## Crystals of space group Fmm2 that contain lead: band gap, lattice parameter b and lattice parameter c

In this experiment 8 crystals of space group Fmm2 that contain lead were calculated with r2SCAN in VASP 6.6.1, and their band gap, lattice parameter b and lattice parameter c are set out below.

```
crystal,band gap (eV),b (Å),c (Å)
Pb2SeS3,0.18,8.82,8.82
Mg2Pb2Te3Se,1.02,9.59,13.89
Fe2Sn3Pb,0.00,9.60,9.47
Si3Pb,0.00,9.72,10.42
Fe2SnPb3,0.00,9.81,9.94
Au12Pb3Sb,0.00,11.49,12.83
Cs2Pb2Br5Cl,2.22,12.00,11.62
Pb4TeSeS2,0.80,12.32,8.99
```

Ordering the crystals by lattice parameter b does not bring the band gap into any recognisable order. With nearly equal lattice parameter b, 9.59 Å for Mg2Pb2Te3Se and 9.72 Å for Si3Pb, the two crystals differ clearly in band gap: 1.02 eV against 0.00 eV. Of the crystals in the table, Pb4TeSeS2 has the largest lattice parameter b, at 12.32 Å, and Pb2SeS3 the smallest, at 8.82 Å.

These results do not indicate which of the crystals can be prepared. Some of them have so far existed only on paper.